Calculated densities of states near the Fermi level of crystals that contain tungsten

The densities of states near the Fermi level of 14 crystals that contain tungsten are listed below. They were computed with SIESTA 5.4.2, using LDA. The crystal structures had been relaxed with PBE before these calculations. The column with the mean atomic mass is not a computed result. It is derived from the formula.

```
crystal	structure	DOS within 0.2 eV of the Fermi level (states/eV per atom)	mean atomic mass (u)
WPb2	P6_222	0.732	199.41
TiWO4	I-4m2	0.327	49.28
TaWN2	P-6m2	0.414	98.20
Cr2W3N5	P-6m2	0.675	72.55
W4Mo	I4/m	0.498	166.26
TaWN2	Imm2	0.351	98.20
TaWMo2	Cmm2	0.447	139.17
TiWSi2	Pmc2_1	0.721	71.97
Hf2Ti2WN5	Imm2	0.472	70.66
V2W3N5	P-6m2	0.374	72.34
TaWC2	P4/mmm	0.408	97.20
W5Mo	Cmmm	0.503	169.19
NbWSi2	Pmc2_1	0.690	83.23
Al5W3	P4/mmm	0.617	85.80
```

The mean atomic mass does not follow the density of states near the Fermi level in any clear way in this table. For WPb2 and TiWSi2, the density of states near the Fermi level is nearly the same, 0.732 states/eV per atom against 0.721 states/eV per atom. The mean atomic mass differs clearly, 199.41 u against 71.97 u. Among the crystals, 4 contain tantalum. Their mean density of states near the Fermi level is 0.405 states/eV per atom, against 0.561 states/eV per atom for the rest.